# Data on crystals of space group Pm-3 that contain nickel: density, lattice parameter a and density of states near the Fermi level

For 7 crystals of space group Pm-3 that contain nickel, the density, lattice parameter a and density of states near the Fermi level given here were obtained from PBE calculations carried out with VASP. The mean atomic mass needs no calculation of the crystal and is obtained from the formula alone.

| crystal | density (g/cm³) | a (Å) | mean atomic mass (u) | DOS within 0.2 eV of the Fermi level (states/eV per atom) |
|---|---|---|---|---|
| V6NiSi | 6.3 | 4.69 | 49.1 | 1.6 |
| NiRhMo6 | 10.2 | 4.94 | 92.2 | 1.2 |
| Ta6ZnNi | 14.8 | 5.14 | 151.2 | 1.4 |
| Ti6ZnNi | 5.5 | 5.00 | 51.4 | 1.4 |
| V6FeNi | 6.9 | 4.66 | 52.5 | 0.9 |
| ZnNiW6 | 16.7 | 4.96 | 153.4 | 0.8 |
| V6NiCu | 6.9 | 4.69 | 53.5 | 1.5 |

There is a general tendency for the density to be higher in crystals whose mean atomic mass is higher. Ti6ZnNi and V6NiSi go against this: Ti6ZnNi has the higher mean atomic mass of the two (51.4 u against 49.1 u), yet its density is lower (5.5 g/cm³ against 6.3 g/cm³). Although its atoms are heavier, Ti6ZnNi is the less dense of the two because they take up more room, with a volume per atom of 15.62 Å³ against 12.89 Å³ for V6NiSi. Density is the mean atomic mass divided by the volume per atom, so the larger volume accounts for the result. At one end of the range stands ZnNiW6, whose density of 16.7 g/cm³ is the highest in the table, and at the other end Ti6ZnNi, with 5.5 g/cm³. The 3 crystals that contain vanadium have a mean density of 6.7 g/cm³, while the remaining ones average 11.8 g/cm³.